Calculated lattice parameter a and density for 7 crystals of space group P4/mmm that contain gold are tabulated here. Method: AM05, program: VASP. The mean atomic mass is not a calculated result. It follows from the formula.

| crystal | mean atomic mass (u) | a (Å) | density (g/cm³) |
|---|---|---|---|
| TiAu2MoO6 | 63.38 | 3.88 | 9.0 |
| K2FeAuH6 | 33.71 | 3.58 | 4.7 |
| Y3Zn2Au | 99.07 | 3.54 | 7.5 |
| In2Au | 142.20 | 3.26 | 10.4 |
| AgAu | 152.42 | 2.85 | 15.1 |
| AuPd | 151.69 | 2.81 | 16.1 |
| CuAu | 130.26 | 2.78 | 15.3 |

The density tends to fall as the lattice parameter a rises, with some exceptions. TiAu2MoO6 and K2FeAuH6 run against this: TiAu2MoO6 has the larger lattice parameter a (3.88 Å against 3.58 Å), yet its density is higher, 9.0 g/cm³ against 4.7 g/cm³. The density ranges from 4.7 g/cm³ for K2FeAuH6 to 16.1 g/cm³ for AuPd.